We calculated the minimum direct gap and density of 18 crystals of space group Imm2 with r2SCAN, using the unnamed plane-wave code, and collect the results in the table below.

| crystal | minimum direct gap (eV) | density (g/cm³) |
|---|---|---|
| Al5AsP3N | 1.59 | 2.86 |
| InAsTeS2 | 0.24 | 4.18 |
| MgCd2SeS2 | 2.07 | 4.25 |
| Al2GaSb2As | 0.95 | 4.52 |
| Mg2Zn3O5 | 2.13 | 4.57 |
| AlGa2As3 | 1.47 | 4.75 |
| In5AsP4 | 0.79 | 4.88 |
| Mg5Hg2Te6Se | 1.66 | 4.91 |
| MgCd2Te3 | 1.75 | 5.03 |
| AlGaInSb3 | 0.58 | 5.14 |
| Cu2GeTeS2 | 0.48 | 5.19 |
| Ag2GeTeS2 | 0.40 | 5.26 |
| In5AsP3N | 0.20 | 5.26 |
| ZnCdHgS3 | 1.05 | 5.59 |
| MgZnHgTe3 | 1.12 | 5.73 |
| Sc2Al2Ga2InN7 | 1.95 | 5.76 |
| Zn2CdWO6 | 1.79 | 5.79 |
| ZnCdHgTe3 | 0.65 | 6.39 |

We find no evident connection between the density and the minimum direct gap for this set of crystals. A mean density of 4.41 g/cm³ is found for the 6 crystals that contain arsenic, and one of 5.30 g/cm³ for all others.

The calculations leave open whether all of the crystals considered can be made, as some of them exist only on paper.